**Mean nearest-neighbour distance and minimum direct gap in crystals that contain silicon**

Here are 10 crystals that contain silicon, each with its mean nearest-neighbour distance and minimum direct gap. None of these numbers is measured. They come from PBE calculations that I ran in Quantum ESPRESSO.

| crystal | structure | mean nearest-neighbour distance (Å) | minimum direct gap (eV) |
|---|---|---|---|
| YAlSi2O7 | C2/m | 1.7100 | 4.899 |
| HfSiO4 | P6_3mc | 1.6814 | 4.818 |
| Mg2SiSn2O8 | C2/m | 1.9316 | 2.495 |
| Hf2TiSiO8 | Cmm2 | 1.9092 | 2.154 |
| Si2P2O | Cmc2_1 | 1.8961 | 1.723 |
| SiGe2PbO8 | C2 | 1.7411 | 1.680 |
| BaAlSiH | P3m1 | 2.1508 | 1.181 |
| Si2PbN4 | I-42d | 1.8133 | 1.007 |
| CrSi2 | P6_222 | 2.4716 | 0.518 |
| HfSi2Ge3 | P3m1 | 2.4617 | 0.410 |

If I sort the table by mean nearest-neighbour distance, CrSi2 comes out on top at 2.4716 Å and HfSiO4 at the bottom at 1.6814 Å. Crystals with a larger minimum direct gap mostly turn out to have a smaller mean nearest-neighbour distance. The tendency does not hold for Mg2SiSn2O8 compared with SiGe2PbO8. Although the minimum direct gap of Mg2SiSn2O8 is larger (2.495 eV against 1.680 eV), its mean nearest-neighbour distance, 1.9316 Å, is larger than the 1.7411 Å of SiGe2PbO8. Hf2TiSiO8 and Si2PbN4 also go against the trend. With 2.154 eV, the minimum direct gap of Hf2TiSiO8 is larger than the 1.007 eV of Si2PbN4, but its mean nearest-neighbour distance is larger, at 1.9092 Å compared with 1.8133 Å. Calculations like these cannot tell us whether all of these crystals can actually be made, and some of them exist only on paper.